Calculations with r2SCAN in VASP gave density of states near the Fermi level and distance to the site's neighbours for 13 point defects in crystals that contain zirconium, as tabulated below.

<table>
<tr><th>crystal</th><th>crystal structure</th><th>defect</th><th>DOS within 0.4 eV of the Fermi level (states/eV per atom)</th><th>mean distance to neighbours (Å)</th></tr>
<tr><td>Zr3Sn</td><td>Pm-3n</td><td>Sb-doped, cell of 32 atoms</td><td>1.227</td><td>3.13</td></tr>
<tr><td>ZrMo2</td><td>cubic Laves</td><td>25% Nb</td><td>0.735</td><td>2.73</td></tr>
<tr><td>Zr5Pb3</td><td>P6_3/mcm</td><td>Mg-doped, cell of 32 atoms</td><td>0.641</td><td>3.10</td></tr>
<tr><td>Zr5Sb4</td><td>P6_3/mcm</td><td>5% Hf</td><td>0.556</td><td>3.00</td></tr>
<tr><td>Zr2TiPdSi4</td><td>Pm</td><td>25% Ge</td><td>0.407</td><td>2.86</td></tr>
<tr><td>Zr3NbN4</td><td>I4/mmm</td><td>12.5% O</td><td>0.389</td><td>2.32</td></tr>
<tr><td>Zr2SnC</td><td>P6_3/mmc</td><td>25% Ge</td><td>0.358</td><td>3.14</td></tr>
<tr><td>ZrTiSi4</td><td>F222</td><td>Ta-doped, cell of 36 atoms</td><td>0.318</td><td>2.71</td></tr>
<tr><td>ZrTiCN</td><td>R3m</td><td>O-doped, cell of 28 atoms</td><td>0.294</td><td>2.31</td></tr>
<tr><td>Zr2Hf3N5</td><td>R-3m</td><td>W-doped, cell of 30 atoms</td><td>0.291</td><td>2.28</td></tr>
<tr><td>Zr3MoC4</td><td>R-3m</td><td>25% B</td><td>0.245</td><td>2.34</td></tr>
<tr><td>Zr2Hf2WC5</td><td>R-3m</td><td>20% N</td><td>0.244</td><td>2.32</td></tr>
<tr><td>Sr2ZrRuO6</td><td>I4/m</td><td>16.7% N</td><td>0.126</td><td>2.03</td></tr>
</table>

Of all entries, Zr2SnC with 25% Ge shows the largest distance to the site's neighbours and Sr2ZrRuO6 with 16.7% N the smallest: 3.14 Å against 2.03 Å. In most pairs of crystals, the one with the larger distance to the site's neighbours also has the higher density of states near the Fermi level. Zr2SnC with 25% Ge and ZrMo2 with 25% Nb do not fit this pattern. Distance to the site's neighbours is larger for Zr2SnC with 25% Ge (3.14 Å against 2.73 Å), while its density of states near the Fermi level is lower (0.358 states/eV per atom against 0.735 states/eV per atom). Averaged over the 3 crystals that contain nitrogen, distance to the site's neighbours is 2.30 Å. Over the other crystals it is 2.74 Å. The distance to the site's neighbours of Sb-doped Zr3Sn is 3.13 Å, close to 3.10 Å for Mg-doped Zr5Pb3. Their density of states near the Fermi level values, 1.227 states/eV per atom and 0.641 states/eV per atom, are clearly apart.